### Crystals of space group P4/nmm that contain nitrogen and their volume per atom, lattice parameter c and density of states near the Fermi level

The table lists the volume per atom, lattice parameter c and density of states near the Fermi level of 7 crystals of space group P4/nmm that contain nitrogen. All values were calculated with LDA in GPAW.

| crystal | volume per atom (Å³) | c (Å) | DOS within 0.2 eV of the Fermi level (states/eV per atom) |
|---|---|---|---|
| VRuN | 10.04 | 7.6804 | 0.747 |
| TaRuN | 11.51 | 7.7928 | 0.706 |
| RuWN | 11.10 | 8.5919 | 0.666 |
| TiTaN | 12.17 | 8.5608 | 0.479 |
| ZrTaN | 13.79 | 7.7481 | 0.456 |
| TaMoN | 11.87 | 7.6824 | 0.249 |
| TaWN | 11.99 | 7.7261 | 0.242 |

VRuN has the highest density of states near the Fermi level in the table, 0.747 states/eV per atom. TaWN has the lowest, 0.242 states/eV per atom. The volume per atom tends to fall as the density of states near the Fermi level rises. When the density of states near the Fermi level is higher, the volume per atom is mostly smaller. An exception is TiTaN. Its density of states near the Fermi level of 0.479 states/eV per atom is higher than the 0.249 states/eV per atom of TaMoN. Its volume per atom of 12.17 Å³ is larger than the 11.87 Å³ of TaMoN. The mean density of states near the Fermi level is 0.706 states/eV per atom for the 3 crystals that contain ruthenium. It is 0.356 states/eV per atom for the remaining ones.